Listed below are the calculated change in volume per atom and distance to the site's neighbours of 13 point defects in crystals that contain phosphorus. All values come from PBEsol calculations carried out in Quantum ESPRESSO.

```json
[
  {"crystal": "In5BP2N4", "crystal structure": "P3m1", "defect": "Ge-doped, cell of 36 atoms", "change in volume (%)": -1.086, "mean distance to neighbours (Å)": 1.93},
  {"crystal": "BeSiP2", "crystal structure": "R3m", "defect": "25% B", "change in volume (%)": -5.108, "mean distance to neighbours (Å)": 2.04},
  {"crystal": "GaAlP2", "crystal structure": "Pm", "defect": "25% Zn", "change in volume (%)": -0.767, "mean distance to neighbours (Å)": 2.35},
  {"crystal": "Al2PN", "crystal structure": "P3m1", "defect": "11.1% Si", "change in volume (%)": -0.004, "mean distance to neighbours (Å)": 2.35},
  {"crystal": "LaCo2P2", "crystal structure": "I4/mmm", "defect": "10% Cl", "change in volume (%)": 0.213, "mean distance to neighbours (Å)": 2.42},
  {"crystal": "TaNbP2", "crystal structure": "Pmm2", "defect": "25% S", "change in volume (%)": -0.789, "mean distance to neighbours (Å)": 2.51},
  {"crystal": "Nb2AsP", "crystal structure": "Pc", "defect": "Ti-doped, cell of 32 atoms", "change in volume (%)": -0.135, "mean distance to neighbours (Å)": 2.54},
  {"crystal": "Ga3In3As5P", "crystal structure": "Pmm2", "defect": "20% S", "change in volume (%)": 0.344, "mean distance to neighbours (Å)": 2.55},
  {"crystal": "AlInSbP", "crystal structure": "P3m1", "defect": "Pb-doped, cell of 36 atoms", "change in volume (%)": 2.041, "mean distance to neighbours (Å)": 2.82},
  {"crystal": "Y2PCl3", "crystal structure": "P4/mmm", "defect": "Si-doped, cell of 24 atoms", "change in volume (%)": 1.127, "mean distance to neighbours (Å)": 2.87},
  {"crystal": "CaCd2P2", "crystal structure": "P-3m1", "defect": "Sb-doped, cell of 30 atoms", "change in volume (%)": 0.204, "mean distance to neighbours (Å)": 2.89},
  {"crystal": "LaP", "crystal structure": "rock salt", "defect": "Ba-doped, cell of 32 atoms", "change in volume (%)": 1.394, "mean distance to neighbours (Å)": 3.11},
  {"crystal": "BaLiP", "crystal structure": "P-62m", "defect": "16.7% Se", "change in volume (%)": 0.308, "mean distance to neighbours (Å)": 3.20}
]
```

On the whole, a larger distance to the site's neighbours goes together with a larger change in volume per atom in this table. The tendency does not hold for every pair. For BaLiP with 16.7% Se, the distance to the site's neighbours is larger than for Pb-doped AlInSbP (3.20 Å and 2.82 Å), but the change in volume per atom is smaller (0.308 % and 2.041 %). The distance to the site's neighbours ranges from 1.93 Å for Ge-doped In5BP2N4 to 3.20 Å for BaLiP with 16.7% Se.